**Minimum direct gap and lattice parameter a of crystals of space group R3m that contain chlorine**

Calculations with PBE+D3(BJ) in GPAW gave minimum direct gap and lattice parameter a for 8 crystals of space group R3m that contain chlorine, as tabulated below.

| crystal | minimum direct gap (eV) | a (Å) |
|---|---|---|
| LiYPCl | 2.30 | 3.94 |
| CaMgPCl | 1.95 | 4.02 |
| LiInPCl | 1.51 | 4.03 |
| ZrCl2 | 1.49 | 3.37 |
| AlInPCl | 1.35 | 3.62 |
| CuHClF | 1.12 | 3.86 |
| AgBiAsCl | 0.98 | 4.00 |
| Mg2PCl | 0.31 | 4.22 |

Lattice parameter a is largest for Mg2PCl (4.22 Å) and smallest for ZrCl2 (3.37 Å). In this table, minimum direct gap and lattice parameter a show no clear relation.